For 8 films with (001) faces that contain tungsten, the density of states near the Fermi level, work function and mean nearest-neighbour distance were calculated in VASP with LDA. The results are tabulated here.

```
crystal,crystal structure,film,DOS within 0.2 eV of the Fermi level (states/eV per atom),work function (eV),mean nearest-neighbour distance (Å)
VCrW(001),–,"13 Å, Cr at the surface",0.877,4.638,2.4028
AgW2(001),Fmmm,13.9 Å,0.789,5.911,2.6714
W(001),bcc,14.1 Å,0.753,4.405,2.6717
VWMo(001),–,"13 Å, Mo at the surface",0.716,4.818,2.5383
VW2(001),–,"13 Å, W at the surface",0.711,5.054,2.5571
WSi2(001),I4/mmm,7.8 Å,0.608,4.698,2.5356
VReW(001),–,"13 Å, Re at the surface",0.590,4.952,2.5178
W3Si4Ge2(001),C2/m,13.7 Å,0.526,4.601,2.5480
```

The density of states near the Fermi level and the mean nearest-neighbour distance show no consistent connection here. Of all entries, VCrW(001) shows the highest density of states near the Fermi level (0.877 states/eV per atom) and W3Si4Ge2(001) the lowest density of states near the Fermi level (0.526 states/eV per atom).